The table below lists the lattice parameter c, mean nearest-neighbour distance and density of 6 crystals of space group P31m that contain carbon, as calculated with PET-OMAD-S+D3(BJ) in UPET.

```
crystal  c (Å)  mean nearest-neighbour distance (Å)  density (g/cm³)
ZrSi5C6  5.040                                 1.89            3.832
Si5GeC6  5.064                                 1.88            3.789
Si5SnC6  5.143                                 1.89            4.190
Si5PbC6  5.181                                 1.90            5.199
Ge5SnC6  5.351                                 1.98            6.241
GeSn5C6  5.690                                 2.08            6.858
```

The table shows a broad tendency for the density to follow the lattice parameter c: where the lattice parameter c is larger, the density is usually higher too. One departure concerns Si5GeC6 and ZrSi5C6. With a lattice parameter c of 5.064 Å, Si5GeC6 exceeds ZrSi5C6 (5.040 Å), while its density, at 3.789 g/cm³, is lower than that of ZrSi5C6, at 3.832 g/cm³. The mean lattice parameter c is 5.395 Å among the 3 crystals that contain tin and 5.095 Å among those that do not. The lattice parameter c ranges from 5.040 Å for ZrSi5C6 to 5.690 Å for GeSn5C6.